Mean nearest-neighbour distance, minimum direct gap, density and effective hole mass of crystals that contain nitrogen

For 6 crystals that contain nitrogen, the mean nearest-neighbour distance, minimum direct gap, density and effective hole mass were calculated with PBEsol using VASP, and the results are given below.

```
crystal      structure  mean nearest-neighbour distance (Å)  minimum direct gap (eV)  density (g/cm³)  hole mass (mₑ)
Ti3Si3N8            R3                               1.7829                     1.68              3.7            1.60
GaAl3N4           C2/m                               1.9030                     2.72              4.2            0.51
Sc3GaIn2N6          Cm                               2.0526                     1.67              5.1            0.84
AlGa2N3             R3                               1.9147                     2.57              5.2            0.52
Al4GaIn7N12       P3m1                               1.9970                     0.46              5.9            0.21
AlGa2In2N5        Imm2                               1.9679                     0.88              6.1            0.27
```

Of all entries, Sc3GaIn2N6 has the largest mean nearest-neighbour distance (2.0526 Å) and Ti3Si3N8 the smallest (1.7829 Å). Crystals with a larger minimum direct gap mostly have a smaller mean nearest-neighbour distance. Compare GaAl3N4 and Ti3Si3N8: the minimum direct gap is 2.72 eV for GaAl3N4 and 1.68 eV for Ti3Si3N8, while the mean nearest-neighbour distance is 1.9030 Å and 1.7829 Å. So the crystal with the larger minimum direct gap here has the larger mean nearest-neighbour distance.